## Distance to the site's neighbours and change in volume per atom of point defects in crystals that contain germanium

Each row gives the distance to the site's neighbours and change in volume per atom of one of 10 point defects in crystals that contain germanium, as calculated with PBE+D3 in CP2K 2026.2.

\begin{tabular}{lrrrr}
\hline
crystal & crystal structure & defect & mean distance to neighbours (Å) & change in volume (\%) \\
\hline
Ba2Ge & Pnma & 12.5\% Sr & 3.31 & -1.8 \\
SiGe4Sn & P3m1 & Sb-doped, cell of 24 atoms & 2.72 & 3.4 \\
Si3Ge4Sn2C & Imm2 & 25\% Bi & 2.71 & 8.0 \\
Ge2Se3S & P3m1 & P-doped, cell of 24 atoms & 2.45 & -1.1 \\
Ge & P6\_3/mmc & 3.12\% Ga, −3\% biaxial strain in the (0001) plane & 2.43 & 0.1 \\
GePb3C2 & P3m1 & 25\% B & 2.39 & -0.3 \\
SrGePbO4 & P2\_12\_12\_1 & F-doped, cell of 28 atoms & 2.27 & 1.4 \\
Si4Ge3Sn2C3 & P3m1 & Ga-doped, cell of 36 atoms & 2.13 & -2.1 \\
Ge2SnN4 & Imma & Si-doped, cell of 28 atoms & 2.12 & 7.7 \\
Ge3N4 & Fd-3m & 12.5\% C & 2.00 & 1.9 \\
\hline
\end{tabular}

Sorting by distance to the site's neighbours gives no recognisable order in change in volume per atom. Distance to the site's neighbours ranges from 2.00 Å for Ge3N4 with 12.5% C to 3.31 Å for Ba2Ge with 12.5% Sr. The distance to the site's neighbours hardly separates Sb-doped SiGe4Sn (2.72 Å) from Si3Ge4Sn2C with 25% Bi (2.71 Å). Their change in volume per atom does: 3.4 % against 8.0 %.